For 9 crystals of space group I-4, the longitudinal speeds of sound were computed with UPET 0.3.1 using PET-OMAD-S. The values are collected in the table below. Only the mean atomic mass is independent of the calculations. It is obtained from the formula of each crystal.

| crystal | mean atomic mass (u) | longitudinal speed of sound (km/s) |
|---|---|---|
| CdCuAgGeTe4 | 108.36 | 3.4 |
| ZnHgSiSe4 | 87.13 | 3.3 |
| ZnGaInSe4 | 80.83 | 3.5 |
| WMoPb2O8 | 68.52 | 3.6 |
| BaWMoPbO8 | 62.69 | 3.7 |
| CuAg2PS4 | 54.81 | 4.6 |
| VBi2PO8 | 52.32 | 5.2 |
| CaMo2PbO8 | 47.26 | 4.5 |
| ScAl2InN4 | 33.72 | 7.5 |

Broadly speaking, mean atomic mass and longitudinal speed of sound move in opposite directions: the crystals whose mean atomic mass is higher mostly show a lower longitudinal speed of sound. The tendency is not without exceptions. Thus CdCuAgGeTe4 has a higher mean atomic mass than ZnHgSiSe4 (108.36 u against 87.13 u), yet its longitudinal speed of sound is higher: 3.4 km/s compared with 3.3 km/s. The highest longitudinal speed of sound in the table, 7.5 km/s, belongs to ScAl2InN4, whereas ZnHgSiSe4 has the lowest, 3.3 km/s.